Listed below are the net spin moments per atom of 11 crystals of space group R-3m, as calculated with r2SCAN in the unnamed code. For the geometry, we used structures that had already been relaxed with PBEsol. Keep in mind that the mean atomic mass comes from the chemical formula, not from the calculations.

```json
[
  {"crystal": "TiBe3", "net moment per atom (μB)": 0.229, "mean atomic mass (u)": 18.7},
  {"crystal": "LiFeO2", "net moment per atom (μB)": 1.249, "mean atomic mass (u)": 23.7},
  {"crystal": "MgCrO2", "net moment per atom (μB)": 0.966, "mean atomic mass (u)": 27.1},
  {"crystal": "MgNiO2", "net moment per atom (μB)": 0.500, "mean atomic mass (u)": 28.7},
  {"crystal": "NiO", "net moment per atom (μB)": 0.000, "mean atomic mass (u)": 37.3},
  {"crystal": "Cs2LiCoF6", "net moment per atom (μB)": 0.400, "mean atomic mass (u)": 44.6},
  {"crystal": "HfCr4C5", "net moment per atom (μB)": 0.702, "mean atomic mass (u)": 44.7},
  {"crystal": "FeCo", "net moment per atom (μB)": 0.000, "mean atomic mass (u)": 57.4},
  {"crystal": "YFe3", "net moment per atom (μB)": 1.538, "mean atomic mass (u)": 64.1},
  {"crystal": "FePd", "net moment per atom (μB)": 0.000, "mean atomic mass (u)": 81.1},
  {"crystal": "NiPt4", "net moment per atom (μB)": 0.338, "mean atomic mass (u)": 167.8}
]
```

There is no clear connection between the mean atomic mass and the net spin moment per atom of these crystals.